Point defects in crystals that contain bismuth: maximum shift of a host atom, defect formation energy and outward shift of the neighbours

We tabulate the maximum shift of a host atom, defect formation energy and outward shift of the neighbours for 14 point defects in crystals that contain bismuth. Every entry was calculated. The method is PET-OMat-S, and the program is UPET.

```
crystal     crystal structure                                                             defect  max. shift of a host atom (Å)  defect formation energy (eV)  mean outward shift of neighbours (Å)
SrBi2Te4                    –                  Te vacancy (3-fold site), sheet, cell of 27 atoms                            0.4                          1.78                                −0.111
ZnSnBi2                   R3m        Sn-on-Bi antisite (next to 1 Sn and 3 Zn), cell of 28 atoms                            0.1                          0.23                                −0.093
Ag3BiTe4                 C2/m        Ag-on-Te antisite (next to 5 Ag and 1 Bi), cell of 24 atoms                            0.3                          1.06                                −0.059
Nb6BiSb                  Pm-3                                Nb-on-Bi antisite, cell of 32 atoms                            0.1                         −0.08                                −0.058
InBi2SbTe6                  –                  Te vacancy (site 4 of 6), sheet, cell of 19 atoms                            0.3                          1.52                                −0.056
NaBi                   P4/mmm                                       Na vacancy, cell of 31 atoms                            0.2                          0.30                                −0.056
BiSbS3                      –  Sb-on-S antisite (next to 1 Bi and 2 Sb), sheet, cell of 20 atoms                            0.2                          1.13                                −0.038
KBiS2                    R-3m                                        S vacancy, cell of 27 atoms                            0.2                          2.26                                −0.033
BiSbTe3                     –                         Te-on-Sb antisite, sheet, cell of 20 atoms                            0.1                          0.82                                −0.024
BiSb3Te6                    –                  Te vacancy (site 6 of 6), sheet, cell of 19 atoms                            0.2                          1.34                                −0.024
BaPd2BiSb                Pmm2         Ba vacancy (next to 6 Bi, 9 Pd and 3 Sb), cell of 29 atoms                            0.1                          3.19                                −0.007
BiSb3Se6                    –           Bi-on-Sb antisite (site 1 of 3), sheet, cell of 20 atoms                            0.1                         −0.31                                 0.051
InBiSb2Te6               Imm2                         Te vacancy (site 6 of 6), cell of 29 atoms                            0.3                         −0.50                                 0.094
GaIn2BiO6                  R3                  Bi-on-In antisite (site 1 of 2), cell of 30 atoms                            0.2                          1.13                                 0.120
```

Of all crystals here, the Bi-on-In antisite in GaIn2BiO6 has the largest outward shift of the neighbours. Its value is 0.120 Å. The smallest outward shift of the neighbours is that of the Te vacancy in SrBi2Te4, at −0.111 Å. In this table, the maximum shift of a host atom and the outward shift of the neighbours show no clear relation. The 3 crystals that contain indium have a mean outward shift of the neighbours of 0.053 Å. The remaining crystals average −0.041 Å.